**Calculated elastic constant C44 and band gap of crystals of space group Pm-3m that contain selenium**

For 10 crystals of space group Pm-3m that contain selenium, the table gives the elastic constant C44 and band gap, as calculated with PBEsol in GPAW 26.7.0.

```
crystal,C44 (GPa),band gap (eV)
Ba3GeSe4,13.4,0.9
Ba4TeSe3,14.2,1.6
Ba4Se3O,17.9,1.3
Sr3GeSe4,18.8,1.0
Ca4Te3Se,19.9,1.5
Ca3GeSe4,24.0,0.7
Ge4Te3Se,28.7,0.0
Ge4SeS3,35.0,0.0
MgZn3Se4,36.2,0.0
Mg3ZnSe4,41.0,0.0
```

- Crystals with a higher elastic constant C44 mostly have a smaller band gap.
- An exception: the elastic constant C44 of Ca4Te3Se is higher than that of Ba3GeSe4 (19.9 GPa against 13.4 GPa), but its band gap is larger (1.5 eV against 0.9 eV).
- Along Ca3GeSe4 0.7 eV, Sr3GeSe4 1.0 eV, Ba3GeSe4 0.9 eV, where one element is replaced by the next in its group, the band gap goes up and down.
- Average band gap of the 3 crystals that contain barium: 1.3 eV. Of the others: 0.5 eV.